The following table holds calculated values of the ionisation energy, electron affinity and minimum direct gap for 7 films with (10-10) faces. The calculations were done with HSE06 in the unnamed code. Before these calculations, the structures were relaxed with r2SCAN.

| crystal | crystal structure | film | ionisation energy (eV) | electron affinity (eV) | minimum direct gap (eV) |
|---|---|---|---|---|---|
| Sc2InN3(10-10) | P-3m1 | 8.4 Å | 4.011 | 3.2 | 0.86 |
| In6SbAs2P3(10-10) | P31m | 19.5 Å | 5.147 | 4.0 | 1.13 |
| GaIn5N6(10-10) | P31m | 15.6 Å | 5.685 | 4.5 | 1.19 |
| CdCN2(10-10) | R-3m | 6.1 Å | 5.889 | 4.3 | 1.61 |
| Ge(10-10) | P6_3/mmc | 6.9 Å, H-capped | 4.838 | 3.2 | 1.78 |
| AlP(10-10) | wurtzite | 10.0 Å | 6.183 | 3.6 | 2.72 |
| ThNa2F6(10-10) | P-62m | 5.2 Å | 9.076 | 1.0 | 8.33 |

Where the ionisation energy is higher, the minimum direct gap is mostly larger too. An exception is seen with GaIn5N6(10-10) and Ge(10-10): GaIn5N6(10-10) has the higher ionisation energy (5.685 eV against 4.838 eV), yet its minimum direct gap (1.19 eV) is smaller than that of Ge(10-10) (1.78 eV). For the 3 crystals that contain indium, the mean ionisation energy is 4.948 eV. For the remaining ones, it is 6.497 eV. The ionisation energy ranges from 4.011 eV for Sc2InN3(10-10) to 9.076 eV for ThNa2F6(10-10).